Table of linear thermal expansion coefficient at 300 K, transverse speed of sound and density for crystals that contain calcium

The following values of linear thermal expansion coefficient at 300 K, transverse speed of sound and density for 7 crystals that contain calcium are calculated, not measured. The calculations used PET-OMAD-S as implemented in UPET 0.3.1.

| crystal | structure | linear thermal expansion at 300 K (×10⁻⁶/K) | transverse speed of sound (km/s) | density (g/cm³) |
|---|---|---|---|---|
| SrCa | P4/mmm | 23 | 1.8 | 2.31 |
| Ca2MgCd3Sb4 | Cm | 17 | 2.0 | 5.56 |
| SrCa3 | Cu3Au type | 22 | 2.0 | 2.00 |
| CaMg2Sb2 | P-3m1 | 16 | 2.6 | 3.98 |
| CaCd3O4 | Pm-3m | 12 | 2.9 | 7.00 |
| SrCa2SbN | P4/mmm | 15 | 3.4 | 4.24 |
| Ca2CuO3 | Immm | 14 | 3.9 | 4.34 |

- In terms of transverse speed of sound, Ca2CuO3 comes top with 3.9 km/s and SrCa bottom with 1.8 km/s.
- The linear thermal expansion coefficient at 300 K and the transverse speed of sound tend to move in opposite directions across the table.
- Compare SrCa2SbN and CaCd3O4: the transverse speed of sound is higher for SrCa2SbN (3.4 km/s as opposed to 2.9 km/s), yet the linear thermal expansion coefficient at 300 K of SrCa2SbN is larger, at 15 ×10⁻⁶/K against 12 ×10⁻⁶/K.